Crystals of space group P-3m1 that contain oxygen: calculated band gap, formation energy and lattice parameter a

The entries of the following table give the band gap, formation energy and lattice parameter a of 6 crystals of space group P-3m1 that contain oxygen, as computed with vdW-DF-C09 in SIESTA 5.4.2. The mean atomic mass given in the table is not a calculated result but follows directly from the chemical formula.

```
crystal,band gap (eV),formation energy (eV/atom),mean atomic mass (u),a (Å)
NiH2O2,0.84,-0.9668,18.54,3.123
ScGaCu2O4,1.02,-2.0062,38.22,3.087
FeNi2O3,0.00,-0.8906,36.87,2.944
Lu2O3,3.82,-3.7906,79.59,3.568
CdH2O2,1.52,-1.1743,29.28,3.519
GaInCu2O4,0.39,-1.2966,46.95,3.146
```

- In these crystals, a larger band gap generally goes along with a larger lattice parameter a.
- A counterexample is provided by ScGaCu2O4, whose band gap of 1.02 eV is larger than the 0.39 eV of GaInCu2O4, while its lattice parameter a of 3.087 Å is smaller than that of GaInCu2O4, which is 3.146 Å.
- The two ends of the range in band gap are marked by Lu2O3, with 3.82 eV, and by FeNi2O3, with 0.00 eV.